Electron affinity, ionisation energy and minimum direct gap of films with (10-10) faces

The following table gives calculated values of electron affinity, ionisation energy and minimum direct gap for 11 films with (10-10) faces. All calculations used r2SCAN and were run in the unnamed plane-wave code.

```
crystal               crystal structure             film  electron affinity (eV)  ionisation energy (eV)  minimum direct gap (eV)
Mg3Zn2CdO6(10-10)                  P31m            5.0 Å                     3.6                    6.10                      2.5
Ge(10-10)                      P6_3/mmc  3.5 Å, H-capped                     3.1                    4.99                      1.9
MgZnSe2(10-10)                     R-3m            4.4 Å                     4.3                    4.58                      0.4
Zn2CdSe3(10-10)                  P6_3mc            7.1 Å                     3.9                    5.83                      1.9
AlAs(10-10)                    wurtzite           13.9 Å                     3.7                    5.58                      2.1
CdS(10-10)                     wurtzite           10.7 Å                     4.3                    6.19                      1.9
SrCa2F6(10-10)                    P-3m1           10.2 Å                     1.0                    7.54                      6.6
SiC(10-10)                     wurtzite  5.4 Å, H-capped                     1.4                    5.25                      4.0
ZnO(10-10)                     wurtzite           14.2 Å                     4.7                    5.87                      1.2
LaYO3(10-10)                        R32            6.9 Å                     1.3                    4.58                      3.2
Al3In3Sb2AsP3(10-10)               P31m           18.9 Å                     3.9                    4.64                      1.1
```

Of all entries, SrCa2F6(10-10) has the largest minimum direct gap (6.6 eV) and MgZnSe2(10-10) the smallest (0.4 eV). A larger electron affinity mostly goes with a smaller minimum direct gap in this table. Compare AlAs(10-10) and Ge(10-10): the electron affinity is 3.7 eV for AlAs(10-10) and 3.1 eV for Ge(10-10), so AlAs(10-10) has the larger electron affinity. Its minimum direct gap, however, is larger: 2.1 eV against 1.9 eV. The tendency fails for CdS(10-10) and Al3In3Sb2AsP3(10-10) too. Although the electron affinity of CdS(10-10), 4.3 eV, is larger than that of Al3In3Sb2AsP3(10-10), 3.9 eV, the minimum direct gap of CdS(10-10), 1.9 eV, is larger than that of Al3In3Sb2AsP3(10-10), 1.1 eV. Averaged over the 4 crystals that contain zinc, the minimum direct gap is 1.5 eV, compared with 3.0 eV for the remaining crystals.